Calculated formation energy and effective electron mass of crystals that contain oxygen

Calculations with LDA in Quantum ESPRESSO supply the formation energy and effective electron mass of the 7 crystals that contain oxygen shown below.

```
crystal	formation energy (eV/atom)	electron mass (mₑ)
SrTiO3 (P4mm)	-3.58	0.530
SrTiO3 (cubic perovskite)	-3.58	0.520
KLaSn2O6 (P4/mmm)	-2.48	0.226
LaTaO4 (Cmc2_1)	-3.59	1.183
Al2Cd3SiO8 (Cm)	-2.25	0.294
GaPO4 (P3_121)	-2.43	0.495
Sc2ZnO4 (spinel)	-3.27	0.453
```

A tendency is apparent: the effective electron mass is mostly smaller in those crystals where the formation energy is higher. An exception is found in Al2Cd3SiO8 and KLaSn2O6. The formation energy of Al2Cd3SiO8 is higher (-2.25 eV/atom against -2.48 eV/atom), but its effective electron mass, at 0.294 mₑ, is larger than that of KLaSn2O6, at 0.226 mₑ. With respect to formation energy, SrTiO3 (P4mm) and LaTaO4 are almost alike, at -3.58 eV/atom and -3.59 eV/atom. With respect to effective electron mass, they are not: 0.530 mₑ against 1.183 mₑ. Of the crystals in the table, Al2Cd3SiO8 has the highest formation energy, at -2.25 eV/atom, and LaTaO4 the lowest, at -3.59 eV/atom.